# Calculated volume per atom and maximum atomic spin moment of crystals of space group Fd-3m that contain oxygen

Below are 14 crystals of space group Fd-3m that contain oxygen with their volume per atom and maximum atomic spin moment. Each value was computed in VASP at the PBE+U level.

| crystal | volume per atom (Å³) | max. spin moment of an atom (μB) |
|---|---|---|
| V2Ga2O7 | 10.3 | 0.95 |
| Gd2Ti2O7 | 12.3 | 6.84 |
| Mn2Ru2O7 | 11.3 | 4.55 |
| V2In2O7 | 11.3 | 1.00 |
| Mn2Zn2OF6 | 12.5 | 4.65 |
| Gd2Mn2O7 | 11.8 | 6.84 |
| Lu2V2O7 | 11.3 | 1.03 |
| V2Pt2O7 | 10.6 | 1.95 |
| Mn2Sn2O7 | 12.2 | 4.41 |
| Gd2Zr2O7 | 13.7 | 6.84 |
| Sc2Mn2O7 | 10.4 | 3.14 |
| Mg2Ni2OF6 | 11.2 | 1.83 |
| Gd2Hf2O7 | 13.5 | 6.84 |
| Cr2Bi2O7 | 13.8 | 3.73 |

- A larger maximum atomic spin moment usually goes with a larger volume per atom in this table.
- The trend fails for Gd2Mn2O7 against Cr2Bi2O7. Maximum atomic spin moment: 6.84 μB and 3.73 μB. Volume per atom: 11.8 Å³ and 13.8 Å³. The volume per atom of Gd2Mn2O7 is smaller despite the larger maximum atomic spin moment.
- Only one element is swapped, moving down its group. The volume per atom shows no steady trend: Gd2Ti2O7 12.3 Å³, Gd2Zr2O7 13.7 Å³, Gd2Hf2O7 13.5 Å³.
- The volume per atom spans from 10.3 Å³ for V2Ga2O7 to 13.8 Å³ for Cr2Bi2O7.
- Split the table by whether the crystals contain vanadium. The 4 that do have a mean volume per atom of 10.9 Å³. The others have 12.3 Å³.